Crystals that contain carbon: birefringence, volume per atom and formation energy

This table holds birefringence, volume per atom and formation energy of 13 crystals that contain carbon. None of it is measured. I calculated everything with PBEsol in VASP.

```
crystal      structure  birefringence, extraordinary less ordinary index  volume per atom (Å³)  formation energy (eV/atom)
NaAsCO             R3m                                            0.1516                  29.8                     −0.3341
CuCSN           P6_3mc                                            0.5900                  16.6                      0.1441
TiCO4           P6_3mc                                            0.0083                  16.3                     −2.0581
K2CaC2O6          R-3m                                           −0.1783                  13.7                     −2.1007
CsAlC2O6           R-3                                           −0.1413                  13.0                     −2.0246
Zr2CN4           P-3m1                                            0.2959                  12.4                     −1.2172
Ti3SiC4          P-43m                                            0.0000                  12.3                     −0.0457
Li2CN2          I4/mmm                                            0.4516                  11.6                     −0.7268
Si5PbC6           P31m                                            0.0656                  11.4                      0.0660
Na2MgC2O6          R-3                                           −0.1646                  10.4                     −1.9640
SiC        zinc blende                                            0.0000                  10.4                     −0.2719
MgCO3             R-3c                                           −0.1913                   9.3                     −2.1442
Si5CN8           F-43m                                            0.0000                   7.7                     −0.7338
```

The birefringence is highest for CuCSN, with 0.5900, and lowest for MgCO3, with -0.1913. A higher birefringence tends to go with a higher formation energy, though not in every case. Compare Zr2CN4 and Ti3SiC4. The birefringence of Zr2CN4 is higher (0.2959 against 0.0000), but its formation energy, −1.2172 eV/atom, is lower than that of Ti3SiC4, −0.0457 eV/atom. 4 crystals contain nitrogen. Their birefringence averages 0.3344, against -0.0500 for the remaining ones.